## Films with (010) faces: minimum direct gap and ionisation energy

The table lists minimum direct gap and ionisation energy for 13 films with (010) faces, calculated with r2SCAN in the unnamed plane-wave code. The structures used here were relaxed with PBEsol in advance.

| crystal | crystal structure | film | minimum direct gap (eV) | ionisation energy (eV) |
|---|---|---|---|---|
| AlIn2Cu3O6(010) | C2/m | 14.2 Å | 0.5 | 4.04 |
| Na2PbO2(010) | P2_12_12_1 | 13.5 Å | 2.6 | 4.13 |
| Ge2BiSbTe5(010) | Cm | 12.1 Å | 0.6 | 4.61 |
| Si3GeC(010) | Cm | 7.1 Å | 0.3 | 5.02 |
| Ga3InSb2AsP(010) | Cm | 6.3 Å | 0.7 | 5.04 |
| TiSiN2O(010) | Cc | 8.7 Å | 2.1 | 5.27 |
| AlGaIn2As4(010) | Cm | 8.3 Å | 1.6 | 5.29 |
| Al3InAs4(010) | Cm | 6.1 Å | 1.2 | 5.60 |
| Ta2O5(010) | Pmmn | 6.5 Å | 3.5 | 5.89 |
| Zn2SeS(010) | Cm | 9.7 Å | 2.7 | 6.10 |
| Mg5Se2S3(010) | Cm | 4.1 Å | 3.9 | 6.88 |
| SbPO4(010) | P2_1/m | 7.3 Å | 4.8 | 7.18 |
| NbAlO4(010) | Pnc2 | 11.5 Å | 3.5 | 7.59 |

The ionisation energy is highest for NbAlO4(010) (7.59 eV) and lowest for AlIn2Cu3O6(010) (4.04 eV). A higher ionisation energy tends to go with a larger minimum direct gap, with some exceptions. Ga3InSb2AsP(010) is an exception: its ionisation energy is higher than that of Na2PbO2(010) (5.04 eV against 4.13 eV), yet its minimum direct gap is smaller (0.7 eV against 2.6 eV).